For a first look at crystals that contain mercury, the table shows the mean nearest-neighbour distance and effective electron mass of 6 of them, as calculated with r2SCAN+rVV10 in VASP 6.6.1.

| crystal | structure | mean nearest-neighbour distance (Å) | electron mass (mₑ) |
|---|---|---|---|
| CrHg2O4 | C2/c | 1.8113 | 0.7 |
| HgO | Pnma | 2.0604 | 1.1 |
| HgCl | I4/mmm | 2.4646 | 0.6 |
| MgHgS2 | R3m | 2.4921 | 0.1 |
| HgSe | Pnma | 2.5081 | 0.3 |
| HgI | I4/mmm | 2.7015 | 0.2 |

As a general tendency, the mean nearest-neighbour distance is smaller where the effective electron mass is larger. Here is one case that does not fit: the effective electron mass is 1.1 mₑ for HgO and 0.7 mₑ for CrHg2O4, while the mean nearest-neighbour distance is 2.0604 Å for HgO and 1.8113 Å for CrHg2O4, so HgO has the larger mean nearest-neighbour distance of the two. The effective electron mass runs from 0.1 mₑ for MgHgS2 up to 1.1 mₑ for HgO.